**Band gap, ionisation energy and surface energy for films with (100) faces**

For each of 7 films with (100) faces, the file records the band gap, ionisation energy and surface energy as calculated with r2SCAN+D3(BJ)-ATM using the unnamed plane-wave code.

| crystal | crystal structure | film | band gap (eV) | ionisation energy (eV) | surface energy (J/m²) |
|---|---|---|---|---|---|
| AgSbS(100) | Pnma | 18.5 Å | 0.4 | 4.786 | 0.386 |
| MgH2(100) | rutile | 20.1 Å | 3.9 | 6.382 | 0.754 |
| Al2GaInN4(100) | I-4 | 6.8 Å | 0.4 | 5.059 | 3.057 |
| Ba2ZrO4(100) | I4/mmm | 10.4 Å | 3.1 | 3.862 | 1.109 |
| SrCl2(100) | Pnnm | 6.6 Å | 5.8 | 7.734 | 0.358 |
| BaZrO3(100) | I4/mcm | 11.9 Å | 4.0 | 6.178 | 1.470 |
| HfO2(100) | P4_2/nmc | 19.7 Å | 4.3 | 5.870 | 1.614 |

The highest ionisation energy in the table belongs to SrCl2(100) (7.734 eV), and the lowest to Ba2ZrO4(100) (3.862 eV). Crystals with a larger band gap generally also have a higher ionisation energy, although the pattern is not without exceptions. HfO2(100) and MgH2(100) go against this tendency. The band gap of HfO2(100) is larger (4.3 eV compared with 3.9 eV), but its ionisation energy, at 5.870 eV, is lower than the 6.382 eV of MgH2(100).